**Electron affinity, band gap and mean nearest-neighbour distance of films that contain zinc**

The electron affinity, band gap and mean nearest-neighbour distance of 12 films that contain zinc were calculated with PBEsol, using the unnamed plane-wave code, and are given in the table.

| crystal | crystal structure | film | electron affinity (eV) | band gap (eV) | mean nearest-neighbour distance (Å) |
|---|---|---|---|---|---|
| MgZn2Te3(100) | Imm2 | 4.4 Å | 3.0 | 2.6 | 2.5873 |
| Zn5Se2S3(11-20) | R3m | 3.9 Å | 3.2 | 2.8 | 2.2633 |
| ZnBeTe2(110) | I-42d | 8.3 Å | 3.4 | 1.9 | 2.4420 |
| Mg2ZnO3(11-20) | P-3m1 | 7.5 Å | 3.4 | 1.2 | 2.0355 |
| MgZnSe2(11-20) | R3m | 8.2 Å | 3.7 | 2.3 | 2.4316 |
| Mg4ZnO5(100) | C2/m | 17.2 Å | 4.0 | 0.3 | 2.0251 |
| Zn3Hg2TeS4(11-20) | – | 8 Å, Te at the surface | 4.0 | 1.5 | 2.3683 |
| ZnBeS2(11-20) | R3m | 5.4 Å | 4.0 | 2.2 | 2.0975 |
| ZnTe(11-20) | P6_422 | 11.4 Å | 4.3 | 0.4 | 2.6026 |
| Mg3ZnO4(110) | – | 12 Å, Zn at the surface | 4.5 | 1.3 | 2.0608 |
| MgZn4O5(100) | I-4 | 10.8 Å | 4.8 | 1.1 | 1.9325 |
| Mg2ZnCdSe4(100) | I-42m | 11.8 Å | 5.3 | 0.7 | 2.4473 |

Between mean nearest-neighbour distance and band gap the table shows no evident link. The mean nearest-neighbour distance of ZnTe(11-20), 2.6026 Å, is the largest in the table. That of MgZn4O5(100), 1.9325 Å, is the smallest. MgZn2Te3(100) and ZnTe(11-20) differ little in mean nearest-neighbour distance, 2.5873 Å against 2.6026 Å, yet clearly in band gap, 2.6 eV against 0.4 eV.